Crystals of space group P4/nmm that contain fluorine: volume per atom and maximum zone-centre phonon frequency without LO shift

The table below lists the volume per atom and maximum zone-centre phonon frequency without LO shift of 11 crystals of space group P4/nmm that contain fluorine. All values were calculated with SevenNet-l3i5 in SevenNet.

```
crystal  volume per atom (Å³)  max. phonon at Γ, no LO shift (cm⁻¹)
HgHF                     12.3                                 634.2
LiPbOF                   13.3                                 551.7
AuPbOF                   16.3                                 339.9
CaClF                    17.8                                 325.6
AgPbOF                   16.0                                 306.2
SrClF                    20.4                                 301.6
ZnPbPF                   18.2                                 282.5
BaClF                    24.3                                 265.6
PbClF                    21.1                                 260.8
In2PF                    22.0                                 238.2
SnClF                    20.5                                 222.7
```

Crystals with a larger volume per atom mostly have a lower maximum zone-centre phonon frequency without LO shift, though this is a tendency and not a strict rule. The trend does not hold for BaClF and SnClF. The volume per atom is 24.3 Å³ for BaClF and 20.5 Å³ for SnClF, while the maximum zone-centre phonon frequency without LO shift is 265.6 cm⁻¹ and 222.7 cm⁻¹ respectively, so the maximum zone-centre phonon frequency without LO shift of BaClF is higher. Down the group, the volume per atom rises steadily: CaClF 17.8 Å³, SrClF 20.4 Å³, BaClF 24.3 Å³. If we separate out the 5 crystals that contain chlorine, their mean volume per atom comes to 20.8 Å³, against 16.4 Å³ for the rest.